For each of 8 crystals of space group Pm-3m, the table gives the formation energy, density and volume per atom as calculated with LDA in CP2K 2026.2.

| crystal | formation energy (eV/atom) | density (g/cm³) | volume per atom (Å³) |
|---|---|---|---|
| Na4I3F | −1.69 | 3.659 | 27.9 |
| Ca4TeSe3 | −2.00 | 4.174 | 26.1 |
| YP6 | 0.91 | 2.680 | 24.3 |
| Mg8Si3Pb | −0.09 | 3.048 | 22.1 |
| Al4As3P | −0.29 | 4.384 | 17.2 |
| Cr3InN | −0.29 | 8.347 | 11.3 |
| Cr3AlN | −0.51 | 6.211 | 10.5 |
| Ti4CN3 | −1.96 | 5.538 | 9.2 |

On the whole, a larger volume per atom goes with a lower density. Na4I3F is an exception: its volume per atom is larger than that of YP6 (27.9 Å³ against 24.3 Å³), yet its density is higher (3.659 g/cm³ against 2.680 g/cm³). With a mean atomic mass of 61 u against 39 u for YP6, Na4I3F ends up the denser of the pair despite its larger volume per atom. Because density is mean atomic mass divided by volume per atom, the heavier atoms account for this entirely.